# Change in volume per atom and density of states near the Fermi level of point defects in crystals that contain barium

This table covers 12 point defects in crystals that contain barium. For each, the change in volume per atom and density of states near the Fermi level were computed with r2SCAN. The unnamed code was used.

```
crystal	crystal structure	defect	change in volume (%)	DOS within 0.4 eV of the Fermi level (states/eV per atom)
BaRuO3	P6_3/mmc	F-doped, cell of 30 atoms	0.416	0.630
BaN2	C2/c	O-doped, cell of 24 atoms	-0.529	0.527
BaMoO3	cubic perovskite	La-doped, cell of 40 atoms	-0.361	0.405
BaZnCuAs2	I-4m2	11.1% Ni	-0.483	0.400
BaPtP	P2_13	As-doped, cell of 48 atoms	0.613	0.379
BaPtSi3	I4mm	Rb-doped, cell of 25 atoms	-0.282	0.315
BaSrSi4	P-3m1	In-doped, cell of 24 atoms	2.447	0.283
BaSi2	CdI2 type	16.7% Sc	-4.979	0.273
Ba2SrSi6	P-1	Rb-doped, cell of 36 atoms	0.568	0.247
Ba2TiRuO6	Fm-3m	Ta-doped, cell of 40 atoms	1.114	0.235
Ba3ZrNb2O9	P-3m1	25% Bi	5.034	0.145
BaBiO3	C2/m	16.7% N	-2.618	0.118
```

In this table, no clear relation is seen between density of states near the Fermi level and change in volume per atom. At the top of the range in density of states near the Fermi level stands F-doped BaRuO3, with 0.630 states/eV per atom. At the bottom stands BaBiO3 with 16.7% N, with 0.118 states/eV per atom.